Crystals of the Cu3Au type: computed Debye temperature, lattice parameter a, longitudinal speed of sound and elastic constant C44

The table lists Debye temperature, lattice parameter a, longitudinal speed of sound and elastic constant C44 for 10 crystals of the Cu3Au type, calculated at the MACE-MPA-0 level with MACE.

```
crystal  elastic Debye temperature (K)  a (Å)  longitudinal speed of sound (km/s)  C44 (GPa)
ScIn3                           222.47   4.54                                 3.6       29.2
AuRh3                           341.98   3.91                                 4.8      119.3
NbNi3                           417.20   3.70                                 5.8       77.5
PdMo3                           310.79   3.97                                 5.5       83.1
NiMo3                           337.90   3.87                                 5.8       83.6
AlCu3                           365.77   3.68                                 5.2       87.6
CaIn3                           192.04   4.73                                 3.0       20.3
Fe3Mo                           382.05   3.59                                 5.2      116.4
AlNi3                           470.37   3.56                                 5.9      123.7
FeCo3                           350.47   3.56                                 4.9      101.8
```

The elastic constants C44 span 20.3 GPa (CaIn3) to 123.7 GPa (AlNi3). Where the lattice parameter a is larger, the elastic constant C44 is mostly lower. AuRh3 and AlCu3 go against this tendency: AuRh3 has the larger lattice parameter a (3.91 Å against 3.68 Å), yet its elastic constant C44 is higher (119.3 GPa against 87.6 GPa).